Calculated density, formation energy and mean nearest-neighbour distance in crystals that contain niobium

Calculated density, formation energy and mean nearest-neighbour distance are given here for 15 crystals that contain niobium. The method is LDA, and the program is SIESTA. Mean atomic masses come from the chemical formula alone.

```
crystal       structure  density (g/cm³)  formation energy (eV/atom)  mean nearest-neighbour distance (Å)  mean atomic mass (u)
Nb2Bi2Te3Se5         Pm             6.92                       −0.39                                2.668                   115
NbWTe2S2           P3m1             7.84                       −0.67                                2.539                    99
Ta2NbGe6           C222            10.53                       −0.33                                2.644                    99
NbW2MoSe5S3          Pm             7.58                       −0.84                                2.453                    87
Nb2Mo2TeSe6S       P3m1             6.86                       −0.80                                2.553                    84
NbMoSe3S           P3m1             6.50                       −0.88                                2.511                    76
ZrTa2Nb2MoN6        P-6            10.09                       −1.71                                2.061                    68
TaNb2CN2          P-6m2            10.53                       −1.32                                2.200                    68
NbPtMo2S8         P-6m2             5.90                       −0.98                                2.414                    61
HfNb3S4O4          Cmmm             5.93                       −2.22                                2.165                    54
Nb2MoCN2          P-6m2             8.51                       −1.08                                2.179                    54
ZrNb3N4            C2/m             8.24                       −1.83                                2.162                    53
AgNbO3           P4/mbm             7.07                       −2.21                                2.070                    50
NbSb2O7F           Cmmm             5.76                       −2.00                                1.976                    42
NbSb2AsO10         Amm2             4.48                       −1.62                                1.845                    41
```

The formation energy ranges from −2.22 eV/atom for HfNb3S4O4 to −0.33 eV/atom for Ta2NbGe6. Where the mean nearest-neighbour distance is larger, the formation energy is usually higher too. One exception is HfNb3S4O4. Its mean nearest-neighbour distance of 2.165 Å exceeds the 1.845 Å of NbSb2AsO10. Its formation energy, −2.22 eV/atom, is nevertheless lower than the −1.62 eV/atom of NbSb2AsO10. Split the table by whether the crystals contain oxygen. The 4 that do have a mean formation energy of −2.01 eV/atom. The others have a mean of −0.98 eV/atom.